The following density of states near the Fermi level, lattice parameter a and minimum optical phonon frequency of 6 crystals of space group P4mm that contain copper were calculated with the unnamed code at the PBE level.

| crystal | DOS within 0.2 eV of the Fermi level (states/eV per atom) | a (Å) | min. optical phonon at Γ (cm⁻¹) |
|---|---|---|---|
| Co2CuAg | 0.74 | 2.687 | 96.1 |
| TiAlCu2 | 0.65 | 2.939 | 170.3 |
| HfAlCu2 | 0.51 | 3.074 | 118.3 |
| TaAlCu2 | 0.37 | 2.851 | 117.4 |
| CuBiO2 | 0.20 | 4.072 | 108.4 |
| Cd2CuSnO4 | 0.15 | 3.905 | -54.3 |

The lattice parameter a of CuBiO2, 4.072 Å, is the largest lattice parameter a listed, while that of Co2CuAg, 2.687 Å, is the smallest lattice parameter a. In general, the density of states near the Fermi level is lower where the lattice parameter a is larger. The tendency does not hold for TiAlCu2 and TaAlCu2. With a larger lattice parameter a (2.939 Å against 2.851 Å), TiAlCu2 still has a higher density of states near the Fermi level (0.65 states/eV per atom against 0.37 states/eV per atom). Averaged over the 3 crystals that contain aluminium, the lattice parameter a is 2.955 Å, compared with 3.555 Å for the rest. Phonon frequencies below zero in this table are imaginary frequencies. Their presence means the structure is not stable in this form.